For 7 crystals of space group R32 that contain silicon, we calculate the lattice parameters a with PET-MAD-S 1.6, running the calculations in UPET 0.3.1, and collect the results in the table below. One column, the mean atomic mass, stands apart: the formula determines it, not the calculations.

| crystal | mean atomic mass (u) | a (Å) |
|---|---|---|
| Ba3Al3SiGe2 | 74.03 | 7.5045 |
| BaSr3Si8 | 52.07 | 9.3448 |
| Ba3SrSi8 | 60.36 | 9.4144 |
| Ca2Si3C | 29.40 | 8.3721 |
| Si5Sn | 43.19 | 6.0292 |
| Ca2Si3B | 29.20 | 8.5038 |
| SiO2 | 20.03 | 7.9663 |

Ba3SrSi8 has the largest lattice parameter a in the table, 9.4144 Å, while Si5Sn has the smallest, 6.0292 Å. This set of crystals reveals no clear connection between the mean atomic mass and the lattice parameter a.